## Computed values for crystals that contain boron: effective electron mass, formation energy and volume per atom

The table below covers 6 crystals that contain boron. For each one it gives the effective electron mass, formation energy and volume per atom as I computed them with PBE+D3(BJ) in VASP.

```
crystal          electron mass (mₑ)  formation energy (eV/atom)  volume per atom (Å³)
Al3B5N8 (Imm2)                  0.6                     -0.7560                  10.4
InB5N6 (R32)                    1.0                     -0.7167                  10.1
AlB7As8 (Imm2)                  0.2                      0.5386                  18.4
Al2GaBN4 (Amm2)                 0.3                     -0.4970                  13.2
ScB5N6 (R32)                    0.7                     -0.9944                   9.5
AlB7P2N6 (Cm)                   0.7                     -0.5044                  10.8
```

As a rough trend, the entries with a larger volume per atom have a smaller effective electron mass. One case that doesn't fit is InB5N6 compared with ScB5N6. The volume per atom of InB5N6 is 10.1 Å³ and that of ScB5N6 is 9.5 Å³, but the effective electron mass of InB5N6 (1.0 mₑ) is larger than the 0.7 mₑ of ScB5N6. Of all the entries, InB5N6 comes out with the largest effective electron mass (1.0 mₑ), while the smallest effective electron mass belongs to AlB7As8 (0.2 mₑ).